I run PBE calculations in SIESTA for 15 crystals of space group R-3 that contain oxygen, and the table shows the resulting effective electron mass, lattice parameter c and density.

| crystal | electron mass (mₑ) | c (Å) | density (g/cm³) |
|---|---|---|---|
| Cd2SiGeO6 | 0.2 | 12.846 | 6.81 |
| LiBiO3 | 0.3 | 14.670 | 6.58 |
| LaZn2SbO6 | 0.4 | 16.847 | 5.72 |
| LaMg2SbO6 | 0.5 | 14.644 | 4.96 |
| Ba2TaBiO6 | 0.5 | 14.803 | 7.79 |
| Y2AlGaO6 | 0.5 | 12.934 | 5.61 |
| Na2MoSnO6 | 0.6 | 13.699 | 4.83 |
| Li2TaNbO6 | 0.6 | 13.824 | 5.84 |
| HfWH2O6 | 0.6 | 14.505 | 8.26 |
| Li2NbSbO6 | 0.7 | 13.949 | 4.88 |
| HfMoH2O6 | 0.7 | 14.456 | 6.72 |
| Ba2LaTaO6 | 0.8 | 14.913 | 6.92 |
| Sc2SnPbO6 | 1.0 | 15.483 | 5.73 |
| La2CrAlO6 | 1.6 | 13.291 | 6.49 |
| LiTaO3 | 2.7 | 14.478 | 6.79 |

Between the effective electron mass and the density, this table shows no clear relation. The effective electron mass ranges from 0.2 mₑ for Cd2SiGeO6 up to 2.7 mₑ for LiTaO3.